# Results for crystals that contain iridium: transverse speed of sound, Poisson's ratio, longitudinal speed of sound and formation energy

The calculations used PET-OMat-S as implemented in UPET. They were carried out for 6 crystals that contain iridium. The table gives the resulting transverse speed of sound, Poisson's ratio, longitudinal speed of sound and formation energy.

| crystal | structure | transverse speed of sound (km/s) | Poisson's ratio | longitudinal speed of sound (km/s) | formation energy (eV/atom) |
|---|---|---|---|---|---|
| Al4Cu5Ir | C2/m | 2.006 | 0.388 | 4.69 | -0.234 |
| Ga3Co2Ir | P4/mmm | 2.483 | 0.331 | 4.94 | -0.304 |
| Ni2Ir2Si3Ge | Pm | 2.676 | 0.321 | 5.21 | -0.521 |
| PdIr3Si3Ge | Pm | 2.568 | 0.315 | 4.94 | -0.590 |
| Ti3IrSi4 | Pm | 3.278 | 0.309 | 6.23 | -0.630 |
| Al4CuIr5 | P4/mmm | 2.885 | 0.280 | 5.22 | -0.744 |

No crystal in the table exceeds the formation energy of Al4Cu5Ir, which is -0.234 eV/atom. None falls below that of Al4CuIr5, which is -0.744 eV/atom. Every crystal holds the same rank in formation energy as in Poisson's ratio.